Calculated effective electron mass, band gap and effective hole mass of crystals of three elements

The table below lists the effective electron mass, band gap and effective hole mass of 7 crystals of three elements, as calculated with revTPSS in VASP 6.6.1. Prior to these calculations, the crystal structures had been relaxed with r2SCAN+D3(BJ). The mean atomic mass listed in the table is not a result of the calculations but follows directly from the chemical formula.

<table>
<tr><th>crystal</th><th>electron mass (mₑ)</th><th>band gap (eV)</th><th>hole mass (mₑ)</th><th>mean atomic mass (u)</th></tr>
<tr><td>MgSn3O4 (Pmm2)</td><td>0.4</td><td>0.351</td><td>0.591</td><td>55.6</td></tr>
<tr><td>Ga2TeSe (P6_3mc)</td><td>0.1</td><td>0.678</td><td>0.272</td><td>86.5</td></tr>
<tr><td>W4Se5S3 (P3m1)</td><td>0.4</td><td>0.700</td><td>0.833</td><td>102.2</td></tr>
<tr><td>MgSn3O4 (P4mm)</td><td>0.4</td><td>0.952</td><td>0.843</td><td>55.6</td></tr>
<tr><td>Ag2TeO3 (Pma2)</td><td>0.7</td><td>1.389</td><td>1.539</td><td>65.2</td></tr>
<tr><td>Hg2TeO3 (Pma2)</td><td>0.7</td><td>2.074</td><td>0.758</td><td>96.1</td></tr>
<tr><td>Li2TeO3 (Cmm2)</td><td>0.9</td><td>2.731</td><td>1.247</td><td>31.6</td></tr>
</table>

The table shows a tendency for band gap and effective electron mass to increase together, though not without exceptions. Ga2TeSe and MgSn3O4 (Pmm2) form an exception: the larger band gap belongs to Ga2TeSe (0.678 eV, compared with 0.351 eV), whereas its effective electron mass (0.1 mₑ) is smaller than that of MgSn3O4 (Pmm2) (0.4 mₑ).